This table holds mean nearest-neighbour distance and band gap for 9 crystals with the zinc-blende structure. The calculations used mBEEF as implemented in VASP 6.6.1.

| crystal | mean nearest-neighbour distance (Å) | band gap (eV) |
|---|---|---|
| ZnS | 2.350 | 2.92 |
| PdGe | 2.412 | 0.00 |
| GaAs | 2.441 | 1.00 |
| AlAs | 2.456 | 2.03 |
| CdS | 2.559 | 1.83 |
| MgSe | 2.571 | 3.79 |
| CdSe | 2.670 | 1.22 |
| HgSe | 2.678 | 0.00 |
| CdTe | 2.844 | 1.13 |

Of all crystals here, CdTe has the largest mean nearest-neighbour distance (2.844 Å) and ZnS the smallest mean nearest-neighbour distance (2.350 Å). We see no clear link between the band gap and the mean nearest-neighbour distance here. Down the group, the mean nearest-neighbour distance rises at each step: CdS 2.559 Å, CdSe 2.670 Å, CdTe 2.844 Å.